The table lists the volume per atom, bulk modulus and Young's modulus of 15 crystals that contain silicon, calculated with SevenNet-0 in SevenNet 0.13.0.

| crystal | structure | volume per atom (Å³) | bulk modulus (GPa) | Young's modulus (GPa) |
|---|---|---|---|---|
| SiGe2SnO8 | P1 | 17.955 | 23.9 | 42 |
| SiGe7 | P-43m | 23.169 | 50.6 | 48 |
| SiGeN2O | P2_1 | 13.205 | 96.4 | 165 |
| ErMnCoSi2 | I-4m2 | 15.009 | 136.5 | 138 |
| Ni3IrSi8 | Cmmm | 13.913 | 146.8 | 35 |
| HfV3Si4Ge4 | C222 | 14.617 | 149.3 | 123 |
| Hf3Pd2Si3 | Cmcm | 16.764 | 158.9 | 115 |
| Co2NiPdSi3Ge | Pm | 13.040 | 164.0 | 130 |
| Fe6SiGeB | P-6 | 10.893 | 170.2 | 164 |
| Ni6Si5Ge | Pm | 11.984 | 170.4 | 92 |
| Hf3CoNiSi3 | Amm2 | 15.278 | 170.8 | 127 |
| HfCoNiSi2 | C2 | 13.520 | 175.2 | 125 |
| CrMoSi2 | P2_1 | 13.463 | 177.0 | 86 |
| MnSiO3 | R-3 | 9.880 | 179.5 | 181 |
| TiSiC2 | P-4m2 | 11.717 | 190.3 | 166 |

At 23.169 Å³, the volume per atom of SiGe7 is the largest in the table. At 9.880 Å³, that of MnSiO3 is the smallest. Crystals with higher bulk moduli mostly have smaller volumes per atom. The trend does not always hold. Hf3CoNiSi3 has a higher bulk modulus than SiGeN2O (170.8 GPa against 96.4 GPa), yet its volume per atom is larger: 15.278 Å³ compared with 13.205 Å³.